We calculated the maximum atomic spin moment, density of states near the Fermi level and Fermi velocity of 6 crystals that contain cobalt with PBEsol in CP2K 2026.2. The table reports the results. A separate relaxation with PBE supplied the crystal structures.

```
crystal  structure  max. spin moment of an atom (μB)  DOS within 0.2 eV of the Fermi level (states/eV per atom)  mean Fermi velocity (×10⁵ m/s)
CoCuPt2      P-6m2                               2.1                                                       1.01                           3.635
Co3Cu        P-6m2                               1.6                                                       1.02                           2.785
Co2AgSn    Heusler                               1.1                                                       1.39                           2.560
AlCo       WC type                               0.7                                                       0.61                           4.614
CoPd         P-3m1                               0.0                                                       3.19                           1.510
CoCuC2        Amm2                               0.0                                                       0.71                           2.410
```

As a rule, a higher Fermi velocity goes with a lower density of states near the Fermi level, though the rule need not hold for every pair. Compare Co3Cu with CoCuC2. The Fermi velocity is 2.785 ×10⁵ m/s for Co3Cu and 2.410 ×10⁵ m/s for CoCuC2. The density of states near the Fermi level, however, is 1.02 states/eV per atom for Co3Cu and 0.71 states/eV per atom for CoCuC2, so it is higher for Co3Cu. At 3.19 states/eV per atom, the density of states near the Fermi level of CoPd is the highest in the table. At the other end stands AlCo, with 0.61 states/eV per atom.